# Crystals of space group Cm, with calculated transverse speed of sound and shear modulus

Values of transverse speed of sound and shear modulus for 10 crystals of space group Cm. They were calculated in LAMMPS 22 Jul 2025 with Stillinger-Weber.

| crystal | transverse speed of sound (km/s) | shear modulus (GPa) |
|---|---|---|
| Zn2CdTe3 | 1.9 | 21.7 |
| ZnCdHg2Te4 | 1.6 | 17.2 |
| ZnHg3Se2S2 | 1.8 | 23.6 |
| ZnCd9Hg2S12 | 2.7 | 37.4 |
| Zn3Te2S | 2.5 | 32.1 |
| ZnCd4Se4S | 2.4 | 32.9 |
| Hg4Te3Se | 1.4 | 15.2 |
| Zn3HgTe2SeS | 2.1 | 25.9 |
| Zn2CdHgTe4 | 1.7 | 18.7 |
| Cd4HgTe2Se3 | 1.9 | 23.5 |

Shear modulus and transverse speed of sound tend to rise together. Where the shear modulus is higher, the transverse speed of sound is mostly higher. An example that breaks the trend is ZnHg3Se2S2, whose shear modulus of 23.6 GPa is higher than the 21.7 GPa of Zn2CdTe3, but whose transverse speed of sound of 1.8 km/s is lower than the 1.9 km/s of Zn2CdTe3. The highest shear modulus is that of ZnCd9Hg2S12, at 37.4 GPa. The lowest shear modulus is that of Hg4Te3Se, at 15.2 GPa.